# Table of density, density of states near the Fermi level and mean nearest-neighbour distance for crystals of space group I4/mmm

For 7 crystals of space group I4/mmm, we calculated the density, density of states near the Fermi level and mean nearest-neighbour distance with rVV10, using Quantum ESPRESSO 7.5, and collect the results in the following table. The mean atomic mass is given for reference. It depends only on the formula and was not computed.

```
crystal  mean atomic mass (u)  density (g/cm³)  DOS within 0.2 eV of the Fermi level (states/eV per atom)  mean nearest-neighbour distance (Å)
CsO2                     55.0              4.0                                                      2.116                                 1.88
CaPd2P2                  63.0              6.0                                                      0.387                                 2.51
Ti2Cd                    69.4              6.2                                                      0.699                                 2.84
LaPd2P2                  82.7              7.5                                                      0.320                                 2.57
Hf3Te2                  158.1             10.3                                                      0.524                                 2.98
CdHg2                   171.2             11.1                                                      0.296                                 3.19
Hf2Cd                   156.5             11.8                                                      0.677                                 3.08
```

The highest density in the table belongs to Hf2Cd, with 11.8 g/cm³, and the lowest density to CsO2, with 4.0 g/cm³. In most cases, a higher density goes together with a larger mean nearest-neighbour distance. The trend does not hold for LaPd2P2 and Ti2Cd. Although LaPd2P2 has the higher density of the two (7.5 g/cm³ against 6.2 g/cm³), its mean nearest-neighbour distance is smaller than that of Ti2Cd (2.57 Å against 2.84 Å). The 3 crystals that contain cadmium have a mean density of 9.7 g/cm³, compared with 7.0 g/cm³ for the remaining crystals.